Values of density of states near the Fermi level and volume per atom for 11 crystals that contain carbon follow. They were calculated with r2SCAN in GPAW 26.7.0.

```
crystal	structure	DOS within 0.2 eV of the Fermi level (states/eV per atom)	volume per atom (Å³)
Si7C	Amm2	0.055	17.51
Sc3InC	Pm-3m	0.105	18.74
Si3GeSnC3	P3m1	0.123	14.14
Si2C	P-3m1	0.139	15.32
HfTa2SiC4	P3m1	0.178	13.61
TaWMo2C4	P3m1	0.326	10.62
Nb2Mo2CN3	P3m1	0.365	10.59
TaNbVC2	R3m	0.365	11.97
V2C	CdI2 type	0.412	10.85
HfNb2CN2	P3m1	0.412	11.23
HfV2SiC4	P3m1	0.540	12.15
```

In most cases a crystal with a higher density of states near the Fermi level has a smaller volume per atom. HfV2SiC4 is an exception: its density of states near the Fermi level is higher than that of TaWMo2C4 (0.540 states/eV per atom against 0.326 states/eV per atom), yet its volume per atom is larger (12.15 Å³ against 10.62 Å³). The largest volume per atom belongs to Sc3InC, at 18.74 Å³. The smallest volume per atom belongs to Nb2Mo2CN3, at 10.59 Å³.

Calculations of this kind cannot tell whether each crystal can be made, and some of them exist only on paper.